Bulk modulus, Poisson's ratio, transverse speed of sound and lattice parameter a of crystals of space group Pm-3m that contain carbon

For 15 crystals of space group Pm-3m that contain carbon, the bulk modulus, Poisson's ratio, transverse speed of sound and lattice parameter a given below were obtained from MACE-MPA-0 calculations carried out in MACE 0.3.16.

| crystal | bulk modulus (GPa) | Poisson's ratio | transverse speed of sound (km/s) | a (Å) |
|---|---|---|---|---|
| ZnCo3C | 201.93 | 0.3029 | 3.4 | 3.7348 |
| AlNi3C | 185.14 | 0.3381 | 3.2 | 3.7669 |
| MgCo3C | 166.75 | 0.2946 | 3.5 | 3.7709 |
| ScCo3C | 173.92 | 0.3089 | 3.3 | 3.7910 |
| MgNi3C | 167.04 | 0.3185 | 3.3 | 3.8110 |
| Mn3AlC | 164.63 | 0.2517 | 4.0 | 3.8366 |
| Mn3GaC | 160.42 | 0.2611 | 3.6 | 3.8651 |
| Mn3InC | 141.02 | 0.2583 | 3.3 | 3.9875 |
| Ti3NbC4 | 284.03 | 0.2124 | 6.0 | 4.3789 |
| Ta3NbC4 | 374.63 | 0.2657 | 4.1 | 4.4805 |
| Sc3InC | 99.65 | 0.1748 | 4.2 | 4.5408 |
| Sc4CN3 | 170.54 | 0.1946 | 5.7 | 4.5780 |
| Ta4SiC3 | 309.79 | 0.2467 | 3.8 | 4.6262 |
| Zr4CN3 | 245.95 | 0.2370 | 4.7 | 4.6265 |
| Ta4Si3C | 189.45 | 0.2737 | 3.0 | 4.9147 |

The lattice parameter a ranges from 3.7348 Å for ZnCo3C to 4.9147 Å for Ta4Si3C. Lattice parameter a and Poisson's ratio are negatively correlated in this set: crystals whose lattice parameter a is larger mostly have a lower Poisson's ratio. Compared with Ti3NbC4, Ta4Si3C combines a larger lattice parameter a (4.9147 Å versus 4.3789 Å) with a higher Poisson's ratio (0.2737 versus 0.2124), contrary to the tendency stated above. A similar lattice parameter a does not imply a similar Poisson's ratio: MgNi3C and Mn3AlC agree closely in lattice parameter a (3.8110 Å and 3.8366 Å), yet their Poisson's ratios are 0.3185 and 0.2517.